## Computed density and lattice parameter a for crystals of space group Pmm2 that contain phosphorus

Calculated with SevenNet-0 in SevenNet, the density and lattice parameter a of 16 crystals of space group Pmm2 that contain phosphorus are collected in the table below. The column of mean atomic mass needs no calculation, since it follows from the formula.

```
crystal       density (g/cm³)   a (Å)  mean atomic mass (u)
TaW2MoP4               10.717  3.2272                 96.06
La2Ga2SbAsP2            4.581  4.0037                 84.49
TaNbP2                  8.670  3.3353                 83.95
In2AsP                  4.999  4.2784                 83.88
Al2In2SbAs2P            4.497  4.2274                 73.27
Ga2SbP                  4.895  4.0845                 73.05
GaInAsP                 4.855  4.0922                 72.61
AlGaIn2As2P2            4.503  4.0927                 67.27
In4PN3                  6.022  3.6974                 66.53
AlGaSbP                 4.165  4.1073                 62.36
AlInAsP                 4.151  4.0947                 61.92
AlGaIn2P4               3.982  4.0425                 56.28
Al4SbAsP2               3.272  4.0087                 45.82
AlGa3P4                 3.579  3.8937                 45.01
ScAlAsP                 2.984  3.9523                 44.46
Al3BAs2P2               3.243  3.7134                 37.94
```

Of all entries, TaW2MoP4 shows the highest density and ScAlAsP the lowest, with 10.717 g/cm³ and 2.984 g/cm³ respectively. Taken over the whole table, a higher density is mostly found together with a higher mean atomic mass. With a mean atomic mass of 84.49 u, La2Ga2SbAsP2 exceeds In4PN3 (66.53 u) in this respect, yet the density of La2Ga2SbAsP2, 4.581 g/cm³, is lower than that of In4PN3, 6.022 g/cm³. The lower density of La2Ga2SbAsP2 comes from its volume per atom of 30.625 Å³, compared with 18.347 Å³ for In4PN3. This outweighs the greater mass of its atoms. Nearly equal in mean atomic mass, at 84.49 u and 83.95 u, La2Ga2SbAsP2 and TaNbP2 still differ clearly in density, at 4.581 g/cm³ and 8.670 g/cm³. On average, the density is 3.820 g/cm³ for the 9 crystals that contain aluminium and 6.391 g/cm³ for the rest.